The table below lists the volume per atom and density I have calculated so far for 6 crystals that contain oxygen, using PBEsol+D3(BJ) in the unnamed plane-wave code. The mean atomic mass in the table is not a calculated result. It follows directly from the formula of each crystal.

<table>
<tr><th>crystal</th><th>structure</th><th>mean atomic mass (u)</th><th>volume per atom (Å³)</th><th>density (g/cm³)</th></tr>
<tr><td>MnO</td><td>rock salt</td><td>35.47</td><td>11.0</td><td>5.340</td></tr>
<tr><td>SiO2</td><td>P3_221</td><td>20.03</td><td>12.3</td><td>2.702</td></tr>
<tr><td>BaZrO3</td><td>cubic perovskite</td><td>55.31</td><td>14.4</td><td>6.396</td></tr>
<tr><td>SrO</td><td>rock salt</td><td>51.81</td><td>16.4</td><td>5.262</td></tr>
<tr><td>SnO</td><td>Pmn2_1</td><td>67.35</td><td>16.8</td><td>6.673</td></tr>
<tr><td>LuIO</td><td>P4/nmm</td><td>105.96</td><td>20.9</td><td>8.414</td></tr>
</table>

I find the largest volume per atom for LuIO, at 20.9 Å³, and the smallest volume per atom for MnO, at 11.0 Å³. Broadly, a crystal with a larger volume per atom also has a higher mean atomic mass in these results. The trend fails for SiO2 and MnO. SiO2 leads in volume per atom, 12.3 Å³ to 11.0 Å³, and yet its mean atomic mass of 20.03 u is lower than the 35.47 u of MnO.